### Maximum zone-centre phonon frequency without LO shift, Poisson's ratio, elastic constant C12 and lattice parameter a of crystals with the rock-salt structure

This table gathers calculated maximum zone-centre phonon frequency without LO shift, Poisson's ratio, elastic constant C12 and lattice parameter a for 12 crystals with the rock-salt structure. The calculations were done in VASP with PBE.

```
crystal  max. phonon at Γ, no LO shift (cm⁻¹)  Poisson's ratio  C12 (GPa)   a (Å)
YSb                                       159             0.26      18.02  6.2045
LaAs                                      121             0.25      23.07  6.1925
YAs                                       177             0.23      25.15  5.8268
NdS                                       242             0.26      17.49  5.7825
ErS                                       242             0.19      10.39  5.5694
ScAs                                      233             0.24      32.79  5.4885
TiSi                                      395             0.41      43.96  5.0919
ZrC                                       418             0.21     103.89  4.7104
TaN                                       382             0.36     146.21  4.4205
CrC                                       452             0.30     120.91  4.0641
SiC                                       388             0.18     174.08  4.0586
CoH                                       680             0.27     139.50  3.6999
```

As a rule of thumb for this table, the lattice parameter a is smaller in crystals whose maximum zone-centre phonon frequency without LO shift is higher. TiSi and TaN go against this. Although TiSi has the higher maximum zone-centre phonon frequency without LO shift of the two, 395 cm⁻¹ against 382 cm⁻¹, its lattice parameter a is larger, 5.0919 Å against 4.4205 Å. A similar exception appears for ZrC and SiC. Here the maximum zone-centre phonon frequency without LO shift of ZrC is higher, 418 cm⁻¹ against 388 cm⁻¹ for SiC, but the lattice parameter a of ZrC is larger: 4.7104 Å compared with 4.0586 Å.